**Defect formation energy, maximum shift of a host atom and outward shift of the neighbours of point defects in crystals that contain copper**

The table lists the defect formation energy, maximum shift of a host atom and outward shift of the neighbours of 9 point defects in crystals that contain copper, calculated with PET-OMat-S in UPET.

\begin{tabular}{lrrrrr}
\hline
crystal & crystal structure & defect & defect formation energy (eV) & max. shift of a host atom (Å) & mean outward shift of neighbours (Å) \\
\hline
Cu2AuSn3 & P6\_3/mmc & Au-on-Cu antisite, cell of 36 atoms & -0.286 & 0.109 & 0.09 \\
AlCuSiSe4 & I-4 & Se-on-Si antisite, cell of 35 atoms & 2.430 & 0.299 & 0.28 \\
SrCu4As2 & R-3m & Cu vacancy (next to 4 As and 6 Cu), cell of 27 atoms & 0.088 & 0.170 & -0.07 \\
Hf2CoCu & P4/mmm & Cu vacancy, cell of 31 atoms & 0.853 & 0.057 & -0.06 \\
Cu3TeS3Cl & R3m & Cl vacancy, cell of 31 atoms & 1.847 & 0.385 & 0.38 \\
Ga3InCu4O8 & P2/m & In-on-Ga antisite (site 2 of 3), cell of 32 atoms & 1.168 & 0.144 & 0.12 \\
Al5Ni4Cu & P4/m & Al-on-Ni antisite, cell of 30 atoms & 1.799 & 0.137 & 0.12 \\
Al6CuPt2 & P-3m1 & Pt-on-Al antisite (next to 6 Al, 3 Cu and 1 Pt), cell of 36 atoms & -0.092 & 0.159 & -0.03 \\
Cu7AgO4 & R-3m & Cu vacancy (site 3 of 3), cell of 23 atoms & 0.496 & 0.205 & -0.14 \\
\hline
\end{tabular}

The defect formation energy ranges from −0.286 eV for the Au-on-Cu antisite in Cu2AuSn3 to 2.430 eV for the Se-on-Si antisite in AlCuSiSe4. Crystals with larger outward shifts of the neighbours mostly have higher defect formation energies as well. Compare the Au-on-Cu antisite in Cu2AuSn3 and the Cu vacancy in Cu7AgO4. With 0.09 Å, the outward shift of the neighbours of the Au-on-Cu antisite in Cu2AuSn3 is larger than the −0.14 Å of the Cu vacancy in Cu7AgO4, yet its defect formation energy, −0.286 eV, is lower than 0.496 eV.